**Crystals that contain sulfur: Young's modulus and mean nearest-neighbour distance**

The table lists the Young's modulus and mean nearest-neighbour distance of 11 crystals that contain sulfur, calculated with PBEsol in VASP 6.6.1.

| crystal | Young's modulus (GPa) | mean nearest-neighbour distance (Å) |
|---|---|---|
| K5Na3S4 (P-43m) | 22 | 3.039 |
| Li2ScBiS4 (C2/m) | 77 | 2.618 |
| CaHfS3 (P3m1) | 63 | 2.591 |
| MgScS2I (I-4m2) | 38 | 2.548 |
| Mg4CdSe3S2 (I-4m2) | 44 | 2.511 |
| Mg3Hg2S5 (I-4m2) | 46 | 2.477 |
| Ga4Ag2As2SeS3 (C2) | 69 | 2.383 |
| Ga3InS4 (Pm) | 59 | 2.355 |
| Sc4SN3 (Pm-3m) | 312 | 2.332 |
| Al2Cu2TeS3 (C2) | 85 | 2.314 |
| Ba2MgSO6 (Fm-3m) | 194 | 1.969 |

A higher Young's modulus mostly goes with a smaller mean nearest-neighbour distance in this table. Compare Li2ScBiS4 with Mg3Hg2S5. The Young's modulus of Li2ScBiS4 is higher (77 GPa against 46 GPa), while its mean nearest-neighbour distance is larger (2.618 Å against 2.477 Å). Looking at the Young's modulus column, the highest value belongs to Sc4SN3 (312 GPa) and the lowest to K5Na3S4 (22 GPa).